Calculated with PBE in VASP 6.6.1: density of states near the Fermi level and work function for 11 films that contain cobalt. The input structures are PBEsol relaxed structures.

```
crystal         crystal structure                    film  DOS within 0.2 eV of the Fermi level (states/eV per atom)  work function (eV)
TiAlCoIr(110)                   –  8 Å, Ti at the surface                                                       0.79                4.64
CoPtRh2(001)                    –  8 Å, Pt at the surface                                                       1.32                5.19
Al3CoNi2(110)              P4/mmm                   8.0 Å                                                       0.65                4.76
Al2CoRu(110)               P4/mmm                   4.1 Å                                                       1.43                4.71
ZrCo2Si2(100)              I4/mmm                   3.7 Å                                                       0.90                4.62
FeCo2Si(110)              Heusler                   7.8 Å                                                       0.60                4.83
Co3Ag(100)                   Pmmn                   8.2 Å                                                       1.07                4.83
CoCuSn2(10-10)              P-3m1                   6.9 Å                                                       0.66                4.18
CoGe(100)                    C2/m                  17.1 Å                                                       0.67                4.47
CoCuTe4(001)               P2_1/c                   9.5 Å                                                       0.67                4.54
CoNiSiGe(010)              Pmn2_1                  15.8 Å                                                       0.64                4.68
```

The work function of CoPtRh2(001), 5.19 eV, is the largest in the table. That of CoCuSn2(10-10), 4.18 eV, is the smallest. Between density of states near the Fermi level and work function the table shows no evident link.